The table lists Poisson's ratio, volume per atom, transverse speed of sound and minimum optical phonon frequency for 11 crystals that contain selenium, calculated with PET-OMat-S in UPET.

```
crystal      structure  Poisson's ratio  volume per atom (Å³)  transverse speed of sound (km/s)  min. optical phonon at Γ (cm⁻¹)
Al4GaHgSe8       F-43m            0.331                  23.5                               2.1                               52
TiSn3Se2S6          C2            0.242                  24.3                               2.3                               49
Pb7TeSe6          C2/m            0.281                  30.8                               1.7                               19
InMo4Se8         F-43m            0.296                  21.8                               2.2                               84
In2SeS2             C2            0.365                  24.2                               1.9                               48
Cd5Te4Se          Imm2            0.329                  35.0                               1.6                               30
FeRuTe2Se2        P2/m            0.269                  20.1                               2.8                              113
MgCd2Se2S       Cmc2_1            0.348                  27.5                               1.9                               40
Ge3SnSe4          Cmmm            0.264                  24.0                               2.3                             −110
Cd3HgTe2Se2       P3m1            0.336                  33.2                               1.5                               21
Zn4Te2SeS         P3m1            0.296                  25.7                               2.2                               34
```

FeRuTe2Se2 has the highest transverse speed of sound, 2.8 km/s. Cd3HgTe2Se2 has the lowest, 1.5 km/s. In most pairs of crystals, the one with the higher transverse speed of sound has the smaller volume per atom. Compare TiSn3Se2S6 and Al4GaHgSe8: transverse speed of sound is 2.3 km/s and 2.1 km/s, volume per atom is 24.3 Å³ and 23.5 Å³. So TiSn3Se2S6 has the higher transverse speed of sound but the larger volume per atom. Ge3SnSe4 is also an exception: it has the higher transverse speed of sound (2.3 km/s against 2.2 km/s for InMo4Se8), yet its volume per atom is larger, at 24.0 Å³ against 21.8 Å³. For the 3 crystals that contain cadmium, the mean transverse speed of sound comes to 1.7 km/s. The other crystals give 2.2 km/s. A minus sign in the phonon frequency column denotes an imaginary frequency, which indicates that the structure is not stable in its current form.